Crystals of space group P6_3mc that contain tin and their band gaps

The table below holds 6 crystals of space group P6_3mc that contain tin. Its columns give the band gaps. The values come from calculations with PBE in Quantum ESPRESSO. The mean atomic mass is not a calculated result. It follows directly from the formula.

```
crystal   mean atomic mass (u)  band gap (eV)
SiSn6O8                  57.89           1.89
YAuSn                   134.86           0.00
YAgSn                   105.16           0.00
Mg2Sn3O8                 40.98           1.96
SiSnC2                   42.70           1.13
SiSn3                    96.05           0.00
```

Crystals with a larger band gap mostly have a lower mean atomic mass. This is a tendency, not a strict rule. One exception is SiSn6O8 against SiSnC2. SiSn6O8 has the larger band gap (1.89 eV against 1.13 eV). Yet its mean atomic mass is higher: 57.89 u against 42.70 u.